Here are 11 palladium-doped crystals. For each one the table gives the maximum atomic spin moment and density of states near the Fermi level. These are calculated values, from r2SCAN runs in the unnamed code.

| crystal | crystal structure | defect | max. spin moment of an atom (μB) | DOS within 0.4 eV of the Fermi level (states/eV per atom) |
|---|---|---|---|---|
| InNi3 | Cu3Au type | Pd-doped, cell of 32 atoms | 0.38 | 0.746 |
| TiAu2 | I4/mmm | Pd-doped, cell of 27 atoms | 0.49 | 0.524 |
| Ni3Pt | Cu3Au type | Pd-doped, cell of 32 atoms | 0.92 | 1.132 |
| Co3W | P6_3/mmc | Pd-doped, cell of 24 atoms | 0.98 | 0.601 |
| HfCo2Sn | Heusler | Pd-doped, cell of 32 atoms | 1.34 | 0.167 |
| Co5Ni4 | I4/mmm | Pd-doped, cell of 27 atoms | 1.98 | 0.930 |
| FeNi | P4/mmm | Pd-doped, cell of 32 atoms | 3.00 | 0.623 |
| FeCo4Ni4 | I4/mmm | Pd-doped, cell of 27 atoms | 3.04 | 0.933 |
| MnFeNi6 | Fm-3m | Pd-doped, cell of 32 atoms | 3.55 | 0.531 |
| FePt3 | P4/mmm | Pd-doped, cell of 32 atoms | 3.63 | 0.705 |
| MnNi | CsCl type | Pd-doped, cell of 32 atoms | 3.88 | 0.482 |

Do not look for a pattern between maximum atomic spin moment and density of states near the Fermi level here. The table shows none. Pd-doped MnNi has the largest maximum atomic spin moment in the table, at 3.88 μB. Pd-doped InNi3 has the smallest maximum atomic spin moment, at 0.38 μB.